Listed are 13 point defects in crystals that contain oxygen together with their outward shift of the neighbours and maximum shift of a host atom. The numbers come from calculations with PBEsol, run in VASP 6.6.1.

| crystal | crystal structure | defect | mean outward shift of neighbours (Å) | max. shift of a host atom (Å) |
|---|---|---|---|---|
| ZrTiPb2O6 | P4mm | Zr-on-Pb antisite (site 2 of 2), cell of 30 atoms | −0.095 | 0.67 |
| Ti3NbO8 | Cmmm | O vacancy (site 2 of 3), cell of 23 atoms | 0.355 | 0.41 |
| InBiO3 | R32 | Bi-on-In antisite, cell of 30 atoms | 0.103 | 0.36 |
| Hf3TiO8 | I-42m | Hf vacancy (4-fold site), cell of 23 atoms | 0.247 | 0.34 |
| MgZn5O6 | P3m1 | O vacancy (site 2 of 6), cell of 35 atoms | −0.217 | 0.31 |
| LaYAl2O6 | Imm2 | Y vacancy, cell of 39 atoms | 0.236 | 0.28 |
| ZrO2 | P4_2/nmc | Zr vacancy, cell of 23 atoms | 0.059 | 0.27 |
| MgZnO2 | P-4m2 | O vacancy, cell of 31 atoms | −0.101 | 0.25 |
| NbInO4 | P2/c | In-on-Nb antisite, cell of 24 atoms | 0.138 | 0.22 |
| Zn2GeSnO6 | R3 | Zn vacancy (site 2 of 2), cell of 39 atoms | 0.113 | 0.19 |
| LaNbO4 | C2/c | O vacancy (4-fold site), cell of 23 atoms | 0.038 | 0.13 |
| ReTcO6 | P4/mmm | Tc vacancy, cell of 31 atoms | 0.069 | 0.12 |
| K2TaNbO6 | P4/mmm | Nb-on-Ta antisite, cell of 40 atoms | −0.002 | 0.00 |

At 0.355 Å, the O vacancy in Ti3NbO8 tops the table in outward shift of the neighbours, while the O vacancy in MgZn5O6 sits at the bottom with −0.217 Å. If you sort the entries by maximum shift of a host atom, the outward shift of the neighbours does not follow any clear pattern. If you separate out the 3 crystals that contain zinc, their mean outward shift of the neighbours comes to −0.068 Å. The remaining crystals have a mean of 0.115 Å.